**Crystals that contain titanium: calculated effective hole mass, refractive index and static permittivity**

For 13 crystals that contain titanium I calculated the effective hole mass, refractive index and static permittivity with PBEsol, running the calculations in VASP 6.6.1. The results are in the table that follows.

```
crystal	hole mass (mₑ)	long-wavelength refractive index	static relative permittivity
TiO2 (rutile)	2.9	2.82	443.5
ZrTiPb2O6 (R3m)	0.6	2.63	140.1
TiO2 (Pbca)	1.5	2.67	63.6
Sr2TiO4 (I4/mmm)	1.4	2.25	59.3
Zr3TiO8 (I-42m)	1.6	2.41	42.9
ZrHfTi2O8 (I-4)	1.7	2.44	32.2
TiSi3O8 (Immm)	1.4	2.14	26.8
CsTiTlH6 (P3m1)	2.2	2.87	24.5
ZrHfTiGeO8 (I-4)	2.0	2.33	24.0
TiZnN2 (I-42d)	0.9	2.86	15.2
Mg2TiSiO6 (R3)	1.6	2.02	13.8
TiGeN2O (Cc)	1.8	2.22	9.3
Mg4TiSiO8 (F-43m)	2.1	1.86	8.9
```

The effective hole mass ranges from 0.6 mₑ for ZrTiPb2O6 to 2.9 mₑ for TiO2 (rutile). If I sort the crystals by static permittivity, the effective hole masses show no clear pattern along the list.